The Fermi velocity, formation energy, density of states near the Fermi level and elastic constant C44 given here for 7 crystals of space group P6/mmm are calculated values (PBEsol, Quantum ESPRESSO).

| crystal | mean Fermi velocity (×10⁵ m/s) | formation energy (eV/atom) | DOS within 0.2 eV of the Fermi level (states/eV per atom) | C44 (GPa) |
|---|---|---|---|---|
| NaZn2 | 10.078 | 0.094 | 0.31 | 19 |
| LiZn2 | 10.027 | −0.156 | 0.26 | 17 |
| MgB2 | 8.451 | −0.133 | 0.23 | 76 |
| ScB2 | 6.067 | −0.899 | 0.31 | 195 |
| LaHg2 | 5.594 | −0.593 | 0.69 | 25 |
| LaCu2 | 5.511 | −0.174 | 0.60 | 25 |
| VB2 | 5.032 | −0.798 | 0.39 | 243 |

With 243 GPa, the elastic constant C44 of VB2 is the highest in the set. With 17 GPa, that of LiZn2 is the lowest. With some exceptions, the crystals with a higher elastic constant C44 are those with a lower formation energy.

MgB2 and LaHg2 do not follow this trend. MgB2 has the higher elastic constant C44 (76 GPa against 25 GPa), but its formation energy is higher (−0.133 eV/atom against −0.593 eV/atom). Averaged over the 3 crystals that contain boron, the elastic constant C44 is 171 GPa, while the other crystals give a mean of 22 GPa.